### A table of densities for crystals of space group P2_13

This table brings together 18 crystals of space group P2_13 and their densities. The numbers come from PBE calculations run in VASP. We did not calculate the mean atomic mass. It is simply worked out from the chemical formula.

```
crystal   density (g/cm³)  mean atomic mass (u)
BO                    1.9                  13.4
CsMn                  3.4                  93.9
CaZr                  3.8                  65.7
Na3SbTe3              4.2                  81.9
MnSi                  6.0                  41.5
PdBr                  6.0                  93.2
Ge                    6.0                  72.6
InSe                  6.2                  96.9
NiSi                  6.2                  43.4
MoS                   7.0                  64.0
RuSi                  8.1                  64.6
FeGe                  8.4                  64.2
MoSb                  9.6                 108.9
SrOs                  9.7                 138.9
MgPt                 11.1                 109.7
RuBi                 12.9                 155.0
WGe                  13.6                 128.2
CuAu                 14.0                 130.3
```

The density ranges from 1.9 g/cm³ for BO up to 14.0 g/cm³ for CuAu. The density and the mean atomic mass mostly go up together in this table: a higher density usually comes with a higher mean atomic mass. Not every crystal fits, though. MoS has a higher density than CsMn (7.0 g/cm³ against 3.4 g/cm³), yet a lower mean atomic mass (64.0 u against 93.9 u). Although the atoms of CsMn are heavier than those of MoS, CsMn is the less dense of the two. This is because each atom occupies more space, 46.48 Å³ compared with 15.27 Å³. Density is mean atomic mass over volume per atom, so the volume wins out here.